**Calculated change in volume per atom and maximum gap near the Fermi level for point defects in crystals that contain sulfur**

This table holds calculated change in volume per atom and maximum gap near the Fermi level for 11 point defects in crystals that contain sulfur. The method is r2SCAN+D3(BJ), and the program is the unnamed code.

```
crystal    crystal structure                      defect  change in volume (%)  max. gap near the Fermi level (eV)
SiS2                  P2_1/c  Sn-doped, cell of 36 atoms                  2.24                                3.07
WMoSe2S2                  Cm  Sb-doped, cell of 36 atoms                  1.16                                0.83
Zn3CdS4                 P3m1  Sb-doped, cell of 32 atoms                  0.99                                1.44
ZnS                      R3m  As-doped, cell of 30 atoms                  0.88                                2.33
Sc2S3                   Fddd  Br-doped, cell of 40 atoms                  0.17                                1.36
Bi2S2O                  Cmme   P-doped, cell of 30 atoms                 -0.45                                0.60
As2S3                 P2_1/c                    4.17% Br                 -0.58                                1.31
W2Se3S                  P3m1   P-doped, cell of 24 atoms                 -0.63                                0.64
Ga3InTeS3               P3m1  Zn-doped, cell of 32 atoms                 -1.42                                1.16
MoS2                     R3m                    12.5% As                 -1.43                                0.53
Bi2Te2S                 R-3m  Mg-doped, cell of 35 atoms                 -2.20                                0.75
```

The change in volume per atom ranges from -2.20 % for Mg-doped Bi2Te2S up to 2.24 % for Sn-doped SiS2. Crystals with a larger maximum gap near the Fermi level mostly have a larger change in volume per atom too. Sb-doped WMoSe2S2 and Br-doped Sc2S3 are one counterexample. The maximum gap near the Fermi level of Br-doped Sc2S3 (1.36 eV) is larger than that of Sb-doped WMoSe2S2 (0.83 eV), but the change in volume per atom of Br-doped Sc2S3 (0.17 %) is smaller than that of Sb-doped WMoSe2S2 (1.16 %).